Listed below are 14 crystals of space group P3m1 that contain platinum with their volume per atom, c-axis Drude plasma energy, basal-plane product of resistivity and mean free path and density of states near the Fermi level, all calculated with PBE using VASP.

| crystal | volume per atom (Å³) | c-axis Drude plasma energy (eV) | basal-plane product of resistivity and mean free path (×10⁻¹⁶ Ω m²) | DOS within 0.2 eV of the Fermi level (states/eV per atom) |
|---|---|---|---|---|
| AlPtIr | 14.711 | 3.0 | 7.625 | 0.371 |
| AlCoPt | 13.541 | 3.1 | 7.274 | 0.888 |
| FeNi2Pt | 12.655 | 3.9 | 5.774 | 1.192 |
| Al3NiPt | 15.145 | 4.4 | 13.627 | 0.215 |
| AlNiPt | 13.745 | 4.4 | 7.061 | 0.660 |
| NiPtGe | 14.655 | 4.5 | 11.463 | 0.469 |
| NiAg2Pt | 15.578 | 4.6 | 8.626 | 0.992 |
| FePdPt | 14.540 | 4.9 | 6.360 | 0.791 |
| NiPtSi | 13.746 | 4.9 | 11.920 | 0.393 |
| FeNiPt | 13.127 | 5.0 | 5.635 | 0.896 |
| FeCoPt | 13.169 | 5.0 | 6.114 | 1.153 |
| NiPt2Rh | 14.353 | 5.3 | 4.570 | 1.687 |
| CoPdPt | 14.196 | 5.4 | 5.370 | 1.112 |
| AlCuPt | 14.405 | 7.5 | 8.637 | 0.445 |

The density of states near the Fermi level tends to fall as the basal-plane product of resistivity and mean free path rises across the table. NiPtGe has a larger basal-plane product of resistivity and mean free path than AlPtIr, 11.463 ×10⁻¹⁶ Ω m² against 7.625 ×10⁻¹⁶ Ω m². Its density of states near the Fermi level is nevertheless higher, 0.469 states/eV per atom against 0.371 states/eV per atom.